### Crystals of space group P-31m: band gap, density, volume per atom and formation energy

Listed below are 11 crystals of space group P-31m. Their band gap, density, volume per atom and formation energy were calculated in VASP with r2SCAN+D3(BJ).

\begin{tabular}{lrrrr}
\hline
crystal & band gap (eV) & density (g/cm³) & volume per atom (Å³) & formation energy (eV/atom) \\
\hline
SiBiTe3 & 0.97 & 6.12 & 33.66 & -0.217 \\
HfPt2S6 & 1.25 & 6.77 & 20.74 & -0.887 \\
CaSb2O6 & 3.62 & 5.30 & 13.22 & -2.182 \\
AlSnTe3 & 0.79 & 5.45 & 32.22 & -0.273 \\
AlGeTe3 & 1.37 & 5.39 & 29.74 & -0.290 \\
GeBiTe3 & 0.51 & 6.47 & 34.08 & -0.188 \\
Zr2PtS6 & 1.47 & 4.81 & 21.85 & -1.317 \\
Ti2SnS6 & 0.33 & 3.65 & 20.55 & -1.176 \\
AlPbTe3 & 0.00 & 6.51 & 31.45 & -0.185 \\
Hf2NbTe6 & 0.00 & 7.72 & 29.05 & -0.789 \\
ZrPt2S6 & 1.20 & 5.94 & 20.92 & -0.865 \\
\hline
\end{tabular}

- On the whole, the higher the formation energy, the larger the volume per atom.
- For HfPt2S6 the formation energy is higher than for Zr2PtS6 (-0.887 eV/atom, -1.317 eV/atom), but the volume per atom is smaller (20.74 Å³, 21.85 Å³).
- Going down the group in AlGeTe3 29.74 Å³, AlSnTe3 32.22 Å³, AlPbTe3 31.45 Å³, volume per atom changes without a steady direction.
- Averaged over the 6 crystals that contain tellurium, volume per atom is 31.70 Å³. The remaining crystals average 19.46 Å³.
- Volume per atom ranges from 13.22 Å³ for CaSb2O6 to 34.08 Å³ for GeBiTe3.